# Band gap and volume per atom for crystals that contain oxygen

Set: 13 crystals that contain oxygen. Quantities: band gap and volume per atom. Source: PBE calculations in CP2K 2026.2. The mean atomic mass was not computed in these runs. It is set by the composition.

| crystal | structure | mean atomic mass (u) | band gap (eV) | volume per atom (Å³) |
|---|---|---|---|---|
| NaNO3 | R3m | 17.0 | 2.553 | 13.2 |
| LiCoO2 | P6_3mc | 24.5 | 1.056 | 8.3 |
| Si2As3PO14 | P1 | 26.8 | 2.232 | 10.8 |
| GaCuO2 | P3m1 | 41.3 | 0.000 | 12.7 |
| ZnAl2PbO6 | P-6m2 | 42.3 | 0.000 | 12.0 |
| Zr3SnO8 | I-42m | 43.4 | 3.607 | 11.8 |
| SrCaSn2O6 | Fm-3m | 46.1 | 0.933 | 13.8 |
| NaTaO3 | R3c | 50.4 | 2.675 | 12.1 |
| NaTaS2O | P4/mmm | 56.8 | 0.000 | 18.6 |
| Sr2HfSnO6 | P4/m | 56.8 | 2.946 | 14.0 |
| WO3 | Pbcm | 58.0 | 1.263 | 14.1 |
| Sr3Hf2SnO9 | P4/mmm | 58.8 | 2.468 | 14.1 |
| Hf2SO | P-6m2 | 101.3 | 0.000 | 14.5 |

The volume per atom spans from 8.3 Å³ for LiCoO2 to 18.6 Å³ for NaTaS2O. A higher mean atomic mass usually goes with a larger volume per atom in this table. The trend fails for Zr3SnO8 against NaNO3. Mean atomic mass: 43.4 u and 17.0 u. Volume per atom: 11.8 Å³ and 13.2 Å³. The volume per atom of Zr3SnO8 is smaller despite the higher mean atomic mass.